This table brings together the lattice parameter a, density and formation energy of 10 crystals of space group I-4. The numbers come from calculations with SevenNet-0+D3(BJ) in SevenNet 0.13.0. One column, the mean atomic mass, is simply worked out from the formula rather than calculated.

```
crystal     a (Å)  density (g/cm³)  formation energy (eV/atom)  mean atomic mass (u)
ZrHfTi2O8    4.95              6.4                     -3.3247                 41.12
ZrHfGeSnO8   5.01              7.3                     -2.6423                 49.09
BaSrNbBiO6   5.96              6.7                     -2.5308                 62.28
ZrSi2GeO8    4.61              5.2                     -2.5268                 29.00
BPO4         4.37              2.8                     -2.3650                 17.63
LiGeBO4      4.51              3.6                     -2.1882                 22.05
BAsO4        4.53              3.6                     -1.7245                 24.95
CsLiTeO4     5.96              3.8                     -1.5349                 47.35
BNO4         4.08              2.9                     -0.8238                 14.80
In2HgSe4     5.87              6.2                     -0.4558                106.59
```

The mean atomic mass and the density follow each other fairly well. A higher mean atomic mass usually means a higher density. Compare In2HgSe4 with ZrHfGeSnO8: the mean atomic mass is higher for In2HgSe4 (106.59 u against 49.09 u), while the density is lower (6.2 g/cm³ against 7.3 g/cm³). In2HgSe4 falls behind ZrHfGeSnO8 in density because its atoms take up more space, 28.434 Å³ per atom compared with 11.095 Å³. That more than makes up for their greater mass. Replacing one element by heavier members of its group gives BNO4 2.9 g/cm³, BPO4 2.8 g/cm³, BAsO4 3.6 g/cm³, with the density moving up and down rather than one way. ZrHfGeSnO8 stands out with the highest density in the table (7.3 g/cm³), and BPO4 has the lowest density (2.8 g/cm³).